Calculated Debye temperature, product of resistivity and mean free path, formation energy and Poisson's ratio for a set of crystals that contain hafnium

For 15 crystals that contain hafnium, the Debye temperature, product of resistivity and mean free path, formation energy and Poisson's ratio listed in the table are results of calculations carried out with the unnamed code at the r2SCAN level. It should be kept in mind that such calculations cannot establish whether every one of these crystals can actually be made, and some are known only on paper.

| crystal | elastic Debye temperature (K) | resistivity × mean free path (×10⁻¹⁶ Ω m²) | formation energy (eV/atom) | Poisson's ratio |
|---|---|---|---|---|
| LiHf2 (I4/mmm) | 210.42 | 17.68 | 0.1671 | 0.2442 |
| HfWSi (P3m1) | 214.66 | 22.17 | 0.0654 | 0.4028 |
| HfZn3 (Fm-3m) | 244.72 | 16.85 | −0.0821 | 0.3647 |
| HfMoSi (P3m1) | 272.24 | 14.76 | −0.0848 | 0.3724 |
| HfNbN (P4/nmm) | 448.33 | 12.44 | −1.2351 | 0.2698 |
| HfNiRuSi2 (I-4m2) | 452.09 | 12.78 | −0.7550 | 0.2880 |
| HfTiN (Pmn2_1) | 480.02 | 14.71 | −1.3682 | 0.2573 |
| Hf2TaC2N (P-3m1) | 556.03 | 13.33 | −1.3264 | 0.2134 |
| Hf2NbCN2 (P-3m1) | 578.70 | 9.56 | −1.4168 | 0.2308 |
| Hf2TaC3 (P-3m1) | 580.91 | 14.02 | −1.0425 | 0.1887 |
| Hf2VCN2 (P3m1) | 581.21 | 13.19 | −1.4216 | 0.2208 |
| Zr2HfN3 (P-3m1) | 600.98 | 7.39 | −1.9297 | 0.2487 |
| HfNb2CN2 (P-3m1) | 606.23 | 8.18 | −1.2672 | 0.2486 |
| Hf2TiC2N (P-3m1) | 630.47 | 15.58 | −1.4091 | 0.1897 |
| HfTi2C2N (I4mm) | 747.62 | 12.90 | −1.3369 | 0.1907 |

The data suggest that the formation energy is generally lower in crystals whose Debye temperature is higher. One pair that goes against it is HfNb2CN2 and Hf2NbCN2. Although HfNb2CN2 has the higher Debye temperature, 606.23 K compared with 578.70 K, its formation energy of −1.2672 eV/atom is higher than the −1.4168 eV/atom of Hf2NbCN2. The Debye temperature spans the range from 210.42 K for LiHf2 to 747.62 K for HfTi2C2N.